The table lists band gaps for 9 crystals that contain selenium, calculated with G0W0@PBE in VASP. Before these calculations, all structures were relaxed with PBEsol. The mean atomic mass depends only on the formula of a crystal and is therefore not part of the calculated results.

| crystal | structure | mean atomic mass (u) | band gap (eV) |
|---|---|---|---|
| MgCdHgSe3 | P3m1 | 95.7 | 0.8 |
| Cd3Te2Se | I-4m2 | 111.9 | 1.1 |
| MgInSe2I | P2/m | 84.8 | 1.3 |
| Zn3HgSe2S2 | P3m1 | 77.3 | 1.5 |
| TiSeS | I2_12_12_1 | 53.0 | 2.2 |
| Na3PSe4 | I-43m | 52.0 | 2.4 |
| Zn3CdSeS3 | R3m | 60.5 | 2.4 |
| Mg2ScSe3F | P-6m2 | 49.9 | 3.2 |
| MgZnSeS | I2_12_12_1 | 50.2 | 3.5 |

Among these crystals, MgZnSeS has the largest band gap, 3.5 eV, and MgCdHgSe3 has the smallest, 0.8 eV. On the whole, mean atomic mass and band gap move in opposite directions here: where the mean atomic mass is higher, the band gap is mostly smaller. A departure from this pattern is seen for Cd3Te2Se and MgCdHgSe3. Their mean atomic masses are 111.9 u and 95.7 u, so Cd3Te2Se has the higher mean atomic mass, but the band gaps are 1.1 eV and 0.8 eV, so the band gap of Cd3Te2Se is larger. Among the 3 crystals that contain cadmium, the band gap averages 1.4 eV. For the remaining crystals, the average is 2.4 eV.

Whether every crystal considered here can be made is not something these calculations can establish, and some exist only on paper.